Calculated net spin moment per atom, minimum optical phonon frequency, Fermi velocity and degree of spin polarisation near the Fermi level for a set of crystals that contain manganese

This screening covered 11 crystals that contain manganese. Their net spin moment per atom, minimum optical phonon frequency, Fermi velocity and degree of spin polarisation near the Fermi level were computed with PBEsol in VASP and are collected in the table.

| crystal | structure | net moment per atom (μB) | min. optical phonon at Γ (cm⁻¹) | mean Fermi velocity (×10⁵ m/s) | degree of spin polarisation (%) |
|---|---|---|---|---|---|
| MnFeNiPd | P4mm | 1.85 | 119.06 | 3.475 | 50.2 |
| Mn2Au | I4/mmm | 2.25 | 117.83 | 3.388 | 23.6 |
| Mn2ZnNi | P4/mmm | 1.79 | 170.39 | 3.126 | 48.2 |
| Mn2AlAu | Pmmm | 1.49 | 127.57 | 3.056 | 46.3 |
| MnGaPt | half-Heusler | 1.24 | 167.19 | 3.017 | 57.3 |
| MnRu2Si | Heusler | 0.75 | 212.49 | 3.000 | 94.5 |
| Ti3Mn | Cu3Au type | 0.44 | 118.66 | 2.861 | 0.7 |
| V2MnCo | P4/mmm | 0.39 | 182.90 | 2.560 | 40.0 |
| MnCoS | half-Heusler | 1.33 | 220.36 | 2.458 | 99.5 |
| Mn2FeNi | P4/mmm | 1.85 | 202.37 | 2.387 | 28.6 |
| MnCoRuSi | F-43m | 1.00 | 228.91 | 1.762 | 98.3 |

The minimum optical phonon frequency ranges from 117.83 cm⁻¹ for Mn2Au to 228.91 cm⁻¹ for MnCoRuSi. Sorting the table by Fermi velocity shows the minimum optical phonon frequency mostly decreasing as the Fermi velocity increases. Compare Mn2ZnNi and Ti3Mn. The Fermi velocity of Mn2ZnNi (3.126 ×10⁵ m/s) is higher than that of Ti3Mn (2.861 ×10⁵ m/s), but the minimum optical phonon frequency of Mn2ZnNi (170.39 cm⁻¹) is higher than that of Ti3Mn (118.66 cm⁻¹). Averaged over the 3 crystals that contain cobalt, the minimum optical phonon frequency is 210.72 cm⁻¹. For the remaining crystals the mean is 154.44 cm⁻¹. MnGaPt and MnRu2Si have nearly the same Fermi velocity (3.017 ×10⁵ m/s and 3.000 ×10⁵ m/s), but their minimum optical phonon frequency differs clearly: 167.19 cm⁻¹ against 212.49 cm⁻¹.